### A computational survey of band gaps in crystals of space group I4/mmm that contain oxygen

We report the band gaps of 6 crystals of space group I4/mmm that contain oxygen, calculated at the PBE level with GPAW 26.7.0. The calculations employ structures relaxed in advance with r2SCAN. Values of the mean atomic mass are derived from the formula rather than from the calculations.

| crystal | band gap (eV) | mean atomic mass (u) |
|---|---|---|
| BaSrNbAlO6 | 0.45 | 44.1 |
| CsO2 | 0.00 | 55.0 |
| Ta2O5 | 1.69 | 63.1 |
| Ag4WO4 | 0.93 | 75.5 |
| Sr2ZrO4 | 3.25 | 47.2 |
| Ba2ZrO4 | 3.13 | 61.4 |

Of the crystals considered, Sr2ZrO4 has the largest band gap, at 3.25 eV, whereas CsO2 has the smallest, at 0.00 eV. No clear relationship between the band gap and the mean atomic mass emerges from this table.